**Formation energy, maximum atomic spin moment and band gap of crystals of space group C2/c**

Each row of the table is one of 6 crystals of space group C2/c. The columns hold formation energy, maximum atomic spin moment and band gap. These were obtained from calculations with r2SCAN in the unnamed plane-wave code.

```
crystal,formation energy (eV/atom),max. spin moment of an atom (μB),band gap (eV)
Ga2Co3GeSn,-0.039,0.9,0.0
Mn5Ge2,-0.072,3.8,0.0
V2S5,-0.837,1.8,0.3
FeTeO4F,-1.299,4.0,1.3
FeSO4F,-1.718,4.0,1.5
SrCoGe2O6,-2.044,2.7,1.6
```

The formation energy and the band gap mostly move in opposite directions. Where the formation energy is higher, the band gap is usually smaller. The mean band gap is 1.5 eV for the 3 crystals that contain oxygen and 0.1 eV for all others.